Below are 10 crystals of four elements with their density of states near the Fermi level and maximum atomic spin moment. The values come from BLYP calculations in Quantum ESPRESSO. Structural relaxation had been carried out beforehand with PBEsol. The mean atomic mass is fixed by the formula and is not an output of the calculations.

\begin{tabular}{lrrr}
\hline
crystal & DOS within 0.2 eV of the Fermi level (states/eV per atom) & max. spin moment of an atom (μB) & mean atomic mass (u) \\
\hline
Zr2TiMoN4 (P3m1) & 0.684 & 0.000 & 47.8 \\
Al3CoNiRh (P4mm) & 0.453 & 0.420 & 50.2 \\
CoNiBi2O6 (P4mm) & 0.395 & 0.734 & 63.2 \\
Ba2TaRuO6 (Fm-3m) & 0.352 & 0.580 & 65.3 \\
MnMoSeS (P3m1) & 0.761 & 1.905 & 65.5 \\
MnFe3NiPt (Pm) & 1.222 & 2.557 & 79.4 \\
MnWSeS (P3m1) & 0.749 & 3.095 & 87.5 \\
MnBiSeS (P3m1) & 0.753 & 2.728 & 93.7 \\
Cs2HfTiBr6 (P-3m1) & 0.300 & 1.216 & 97.2 \\
Cs2HfVBr6 (P-3m1) & 0.359 & 1.635 & 97.5 \\
\hline
\end{tabular}

The extremes of maximum atomic spin moment are MnWSeS with 3.095 μB and Zr2TiMoN4 with 0.000 μB. The mean atomic mass and the maximum atomic spin moment tend to rise together.

Cs2HfTiBr6 and MnFe3NiPt go against this: Cs2HfTiBr6 has the higher mean atomic mass (97.2 u against 79.4 u), yet its maximum atomic spin moment is smaller (1.216 μB against 2.557 μB). Ba2TaRuO6 (65.3 u) and MnMoSeS (65.5 u) are close in mean atomic mass. Their maximum atomic spin moments, 0.580 μB and 1.905 μB, are not. Averaged over the 4 crystals that contain manganese, the maximum atomic spin moment is 2.571 μB, against 0.764 μB for the rest.